### Crystals that contain aluminium: calculated minimum direct gaps

Using VASP 6.6.1 at the r2SCAN+SOC level, we have calculated the minimum direct gaps of 6 crystals that contain aluminium. The results are collected in the table below. The calculations employ structures relaxed in advance with PBEsol. The mean atomic mass listed in the table is obtained from the composition alone and not from the calculations.

```
crystal          mean atomic mass (u)  minimum direct gap (eV)
AlN (rock salt)                  20.5                    6.380
ScAlN2 (P3m1)                    25.0                    3.714
AlAs (wurtzite)                  51.0                    2.169
Al2GaN3 (P3m1)                   27.6                    3.508
ScAl2N3 (P3m1)                   23.5                    3.543
Al2InN3 (P3m1)                   35.1                    1.610
```

Across the table, the minimum direct gap spans from 1.610 eV in Al2InN3 up to 6.380 eV in AlN. A larger minimum direct gap is, for the most part, accompanied by a lower mean atomic mass. One exception is ScAlN2 relative to ScAl2N3. The minimum direct gap is 3.714 eV for ScAlN2 and 3.543 eV for ScAl2N3, but the mean atomic mass of ScAlN2, 25.0 u, is higher than the 23.5 u of ScAl2N3.